### Table of minimum direct gap and formation energy for crystals of space group Cm

Calculated here with PBE+D3(BJ) in VASP: minimum direct gap and formation energy of 10 crystals of space group Cm, one row per crystal. The mean atomic mass is not a calculated result but follows directly from the formula.

```
crystal	mean atomic mass (u)	minimum direct gap (eV)	formation energy (eV/atom)
AsPN2Cl4	34	3.017	-0.3760
Al2InBN4	29	1.678	-0.4948
Al6TeSe2S3	45	1.442	-0.6933
Mo2TeSe3	93	1.071	-0.5651
Ga8Se5S3	66	1.035	-0.6132
Ga5InSe4S2	70	0.881	-0.5828
W3MoTe4Se4	123	0.854	-0.3275
Hf2SnSe3S3	90	0.828	-1.1086
Hf3Se5S	107	0.661	-1.3957
Bi6Te4Se3S2	138	0.179	-0.3292
```

Range of minimum direct gap: from 0.179 eV for Bi6Te4Se3S2 up to 3.017 eV for AsPN2Cl4. As a rule, though with exceptions, the mean atomic mass is lower in crystals whose minimum direct gap is larger. An exception is Mo2TeSe3 against Ga5InSe4S2. Its minimum direct gap is larger (1.071 eV against 0.881 eV), yet its mean atomic mass is higher (93 u against 70 u). Mean minimum direct gap: 0.838 eV for the 6 crystals that contain sulfur, 1.655 eV for all others.